**Computed values of mean nearest-neighbour distance and density for crystals of space group P31m**

This table records the mean nearest-neighbour distance and density calculated for 17 crystals of space group P31m. MACE was used with MACE-MPA-0 throughout. The mean atomic mass in the table was not a result of the calculations but followed from the formula.

```
crystal         mean nearest-neighbour distance (Å)  density (g/cm³)  mean atomic mass (u)
PdBi2                                         2.819           11.009                   175
AlGa2In3Sb6                                   2.728            5.220                   103
In6Sb3AsP2                                    2.662            5.208                    99
GeSn6C5                                       2.244            6.459                    70
AlCoMo                                        2.450            7.475                    61
ZnBe5Cd3Hg3S12                                2.283            4.841                    60
AlIn5N6                                       2.066            6.298                    57
Mg6TeSe5                                      2.615            3.279                    56
Si3GePb2C6                                    1.989            6.515                    54
MgZn3Cd2S6                                    2.402            3.900                    53
Al3GaIn2P6                                    2.410            3.459                    47
MgZn9Sn2O12                                   2.026            5.408                    43
Zn5BeO6                                       1.861            5.264                    36
ScIn2B3N6                                     1.702            5.265                    33
Mg3Si2GeP6                                    2.307            2.422                    32
Ti5SiC6                                       1.997            3.980                    28
ScAl2B3N6                                     1.653            3.371                    18
```

The mean atomic mass tended to follow the mean nearest-neighbour distance. Crystals whose mean nearest-neighbour distance was larger generally showed a higher mean atomic mass. Mg3Si2GeP6 and Si3GePb2C6 went against this. With a mean nearest-neighbour distance of 2.307 Å, Mg3Si2GeP6 exceeded Si3GePb2C6, at 1.989 Å, yet the mean atomic mass of Mg3Si2GeP6 was 32 u and thus lower than the 54 u of Si3GePb2C6. Another exception concerned Mg6TeSe5 and GeSn6C5. Although Mg6TeSe5 had the larger mean nearest-neighbour distance, at 2.615 Å against 2.244 Å, its mean atomic mass was lower, at 56 u against 70 u for GeSn6C5. The calculated mean nearest-neighbour distance was largest for PdBi2 (2.819 Å) and smallest for ScAl2B3N6 (1.653 Å).